### Crystals of space group C2: effective electron mass, formation energy and band gap

Ran 8 crystals of space group C2 in VASP with PBE. The table lists the resulting effective electron mass, formation energy and band gap. Not computed: mean atomic mass. It is fixed by the formula.

| crystal | electron mass (mₑ) | formation energy (eV/atom) | band gap (eV) | mean atomic mass (u) |
|---|---|---|---|---|
| Al3Ga2InSb6 | 0.03 | −0.150 | 0.360 | 88.81 |
| Al2B3Sb5 | 0.31 | 0.272 | 0.697 | 69.52 |
| CsRbGa2S4 | 0.33 | −1.042 | 2.924 | 60.76 |
| YSc4InN6 | 0.34 | −1.471 | 0.744 | 38.97 |
| AlInTeS | 0.45 | −0.369 | 0.535 | 75.37 |
| SiSn2CO8 | 0.56 | −1.604 | 2.425 | 33.79 |
| Si4Ge3CO16 | 0.59 | −2.095 | 4.284 | 24.93 |
| Si3GeO8 | 0.62 | −2.504 | 4.655 | 23.74 |

Largest value of effective electron mass is for Si3GeO8 (0.62 mₑ). Smallest is for Al3Ga2InSb6 (0.03 mₑ). Crystals with a higher formation energy mostly have a smaller effective electron mass. Not without exceptions. One case that does not fit: Al2B3Sb5 against Al3Ga2InSb6. The formation energy of Al2B3Sb5 is higher (0.272 eV/atom against −0.150 eV/atom). Its effective electron mass is larger (0.31 mₑ against 0.03 mₑ). Average effective electron mass: 0.59 mₑ over the 3 crystals that contain oxygen, 0.29 mₑ over all others.